The table below lists the density and bulk modulus of 13 crystals that contain zinc, all calculated with Stillinger-Weber in LAMMPS.

```json
[
  {"crystal": "Zn2CdHgSe2S2", "structure": "Pm", "density (g/cm³)": 5.81, "bulk modulus (GPa)": 69.2},
  {"crystal": "ZnCd5SeS5", "structure": "P2", "density (g/cm³)": 4.91, "bulk modulus (GPa)": 62.3},
  {"crystal": "ZnHgSe2", "structure": "P6_3mc", "density (g/cm³)": 6.96, "bulk modulus (GPa)": 58.9},
  {"crystal": "ZnHg2Te3", "structure": "I2_12_12_1", "density (g/cm³)": 7.85, "bulk modulus (GPa)": 52.9},
  {"crystal": "ZnCd7Te4Se2S2", "structure": "Pm", "density (g/cm³)": 5.62, "bulk modulus (GPa)": 50.7},
  {"crystal": "Zn7Se3S4", "structure": "R3m", "density (g/cm³)": 4.62, "bulk modulus (GPa)": 83.5},
  {"crystal": "Zn2Hg4Te3S3", "structure": "Pm", "density (g/cm³)": 7.20, "bulk modulus (GPa)": 61.1},
  {"crystal": "ZnCd4Te5", "structure": "Cm", "density (g/cm³)": 5.84, "bulk modulus (GPa)": 44.6},
  {"crystal": "Zn3Hg3Te4Se2", "structure": "Cm", "density (g/cm³)": 7.02, "bulk modulus (GPa)": 54.2},
  {"crystal": "ZnHg3Se4", "structure": "P-43m", "density (g/cm³)": 7.63, "bulk modulus (GPa)": 55.5},
  {"crystal": "Zn6SeS5", "structure": "P-4m2", "density (g/cm³)": 4.30, "bulk modulus (GPa)": 80.2},
  {"crystal": "ZnSe", "structure": "zinc blende", "density (g/cm³)": 5.26, "bulk modulus (GPa)": 62.5},
  {"crystal": "Zn2CdHgS4", "structure": "P-42m", "density (g/cm³)": 5.34, "bulk modulus (GPa)": 75.7}
]
```

The highest bulk modulus in the table belongs to Zn7Se3S4 (83.5 GPa), and the lowest to ZnCd4Te5 (44.6 GPa). Where the density is higher, the bulk modulus is mostly lower, though not in every case.

Compare Zn2Hg4Te3S3 and ZnCd7Te4Se2S2. Although Zn2Hg4Te3S3 has the higher density (7.20 g/cm³, with 5.62 g/cm³ for ZnCd7Te4Se2S2), its bulk modulus is higher, at 61.1 GPa against 50.7 GPa. Although the density of Zn2CdHgSe2S2 (5.81 g/cm³) is close to that of ZnCd4Te5 (5.84 g/cm³), the bulk modulus is quite different, 69.2 GPa for Zn2CdHgSe2S2 and 44.6 GPa for ZnCd4Te5. Taking only the 5 crystals that contain tellurium gives a mean bulk modulus of 52.7 GPa. The rest of the table gives 68.5 GPa.